Crystals that contain silicon: densities of states near the Fermi level

Using LDA in FLEUR MaX-R8.1, the densities of states near the Fermi level were calculated for 11 crystals that contain silicon, and these values make up the table below. These calculations start from crystal structures which had been relaxed with PBEsol beforehand. Unlike the other columns, the mean atomic mass was not calculated but taken from the formula of each crystal.

| crystal | structure | mean atomic mass (u) | DOS within 0.2 eV of the Fermi level (states/eV per atom) |
|---|---|---|---|
| Pt6SiGe2 | P-6 | 149.3 | 0.22 |
| TiTaSiGe | Pmm2 | 82.4 | 0.51 |
| NbSiAs | P4/nmm | 65.3 | 0.23 |
| Ni3PtSi4 | Pm | 60.4 | 0.27 |
| SiGe | I-4m2 | 50.4 | 0.36 |
| ZrTiSi2 | Pmmn | 48.8 | 0.40 |
| Ni2Si | P6_3/mmc | 48.5 | 0.55 |
| NiRuSi4 | R-3m | 45.4 | 0.34 |
| Co3NiSi4 | R3 | 43.5 | 0.39 |
| NiSi | Pmmn | 43.4 | 0.27 |
| TiSi | Pnma | 38.0 | 0.30 |

There is no clear link between the density of states near the Fermi level and the mean atomic mass in the data collected here. At 0.55 states/eV per atom, the density of states near the Fermi level of Ni2Si is the highest in the table, whereas Pt6SiGe2 has the lowest density of states near the Fermi level, with 0.22 states/eV per atom.